Electron affinity, band gap and ionisation energy for a set of sheets that contain selenium

Calculations with r2SCAN, carried out in VASP 6.6.1, give the electron affinity, band gap and ionisation energy of the 15 sheets that contain selenium listed below. All calculations start from structures relaxed earlier with PBEsol.

```json
[
  {"crystal": "HfSe2", "electron affinity (eV)": 5.48, "band gap (eV)": 1.2, "ionisation energy (eV)": 6.662},
  {"crystal": "Zr3SeS5", "electron affinity (eV)": 5.26, "band gap (eV)": 1.3, "ionisation energy (eV)": 6.530},
  {"crystal": "HfSn3Se3S5", "electron affinity (eV)": 5.75, "band gap (eV)": 0.7, "ionisation energy (eV)": 6.491},
  {"crystal": "Zr2Hf4Se7S5", "electron affinity (eV)": 5.11, "band gap (eV)": 1.0, "ionisation energy (eV)": 6.095},
  {"crystal": "GeSn3TeSe4S3", "electron affinity (eV)": 5.48, "band gap (eV)": 0.6, "ionisation energy (eV)": 6.055},
  {"crystal": "GaIn2Se3", "electron affinity (eV)": 3.74, "band gap (eV)": 2.2, "ionisation energy (eV)": 5.944},
  {"crystal": "ZrHf2Se6", "electron affinity (eV)": 5.04, "band gap (eV)": 0.8, "ionisation energy (eV)": 5.794},
  {"crystal": "Ga2In4TeSe5", "electron affinity (eV)": 4.13, "band gap (eV)": 1.6, "ionisation energy (eV)": 5.720},
  {"crystal": "ScInSb4Se8Br2", "electron affinity (eV)": 4.22, "band gap (eV)": 1.4, "ionisation energy (eV)": 5.630},
  {"crystal": "NbSeSI2", "electron affinity (eV)": 3.78, "band gap (eV)": 1.6, "ionisation energy (eV)": 5.386},
  {"crystal": "TaNbSe2S2I4", "electron affinity (eV)": 3.66, "band gap (eV)": 1.6, "ionisation energy (eV)": 5.284},
  {"crystal": "ZrPtSe4", "electron affinity (eV)": 4.93, "band gap (eV)": 0.3, "ionisation energy (eV)": 5.240},
  {"crystal": "Hf3Te2Se2S2", "electron affinity (eV)": 4.85, "band gap (eV)": 0.0, "ionisation energy (eV)": 4.922},
  {"crystal": "Sn2SeS", "electron affinity (eV)": 3.14, "band gap (eV)": 1.3, "ionisation energy (eV)": 4.426},
  {"crystal": "SnPbSe2", "electron affinity (eV)": 3.09, "band gap (eV)": 1.2, "ionisation energy (eV)": 4.257}
]
```

The electron affinity spans from 3.09 eV for SnPbSe2 up to 5.75 eV for HfSn3Se3S5. On the whole, a higher ionisation energy goes with a larger electron affinity in this table.

An exception to the tendency is found in GaIn2Se3 and ZrPtSe4, where the ionisation energy is higher for GaIn2Se3 (5.944 eV versus 5.240 eV) while the electron affinity of GaIn2Se3 is smaller (3.74 eV versus 4.93 eV). The 5 crystals that contain hafnium have a mean electron affinity of 5.25 eV, the others one of 4.14 eV. For TaNbSe2S2I4, the ionisation energy is 5.284 eV and the electron affinity is 3.66 eV. For ZrPtSe4, the ionisation energy is nearly the same at 5.240 eV, while the electron affinity is clearly different at 4.93 eV.